## Table of calculated density of states near the Fermi level and density of states at the Fermi level for crystals that contain selenium

Listed below are the density of states near the Fermi level and density of states at the Fermi level of 6 crystals that contain selenium, as calculated with PBE using CP2K. The geometries were not relaxed in these calculations but had been optimized earlier with PBE+D3(BJ). Mean atomic masses were obtained from the chemical formulas rather than from the calculations.

| crystal | DOS within 0.2 eV of the Fermi level (states/eV per atom) | DOS at the Fermi level (states/eV per atom) | mean atomic mass (u) |
|---|---|---|---|
| TiSeS (P-3m1) | 0.27 | 0.28 | 53.0 |
| TaMoSe2S2 (P-6m2) | 0.45 | 0.46 | 83.2 |
| NbMoSe2S2 (P-6m2) | 0.47 | 0.50 | 68.5 |
| NbPtSe2S2 (P2/m) | 0.64 | 0.73 | 85.0 |
| Re2SeS3 (P3m1) | 0.77 | 0.86 | 91.3 |
| NbSeS (R3m) | 0.89 | 0.92 | 68.0 |

When the crystals are ranked by density of states at the Fermi level, the order is identical to that obtained by ranking them by density of states near the Fermi level, without exception. The density of states at the Fermi level ranges from 0.28 states/eV per atom for TiSeS to 0.92 states/eV per atom for NbSeS.